**Results for crystals of space group P31m: volume per atom and Young's modulus**

Listed below are the volume per atom and Young's modulus of 8 crystals of space group P31m. The numbers come from calculations with PET-OMat-S as the method and UPET 0.3.1 as the code.

| crystal | volume per atom (Å³) | Young's modulus (GPa) |
|---|---|---|
| Ga6PN5 | 13.035 | 227.67 |
| Sc2Al3InN6 | 12.815 | 179.77 |
| In5BN6 | 13.849 | 163.94 |
| Si6GeSn5 | 26.821 | 90.59 |
| Al3GaB2Sb6 | 25.975 | 82.27 |
| Ga3InSb2N6 | 14.870 | 64.93 |
| Zn6Te3SeS2 | 25.386 | 58.93 |
| AlGa2In3Sb3As3 | 30.051 | 54.25 |

Crystals with a higher Young's modulus tend to have a smaller volume per atom. The tendency does not hold for Si6GeSn5 compared with Ga3InSb2N6. With 90.59 GPa its Young's modulus is higher than the 64.93 GPa of Ga3InSb2N6, while its volume per atom of 26.821 Å³ is larger than 14.870 Å³. The volume per atom spans from 12.815 Å³ for Sc2Al3InN6 to 30.051 Å³ for AlGa2In3Sb3As3. Whether each of these crystals can actually be made is not something these calculations answer. Some of them exist only on paper.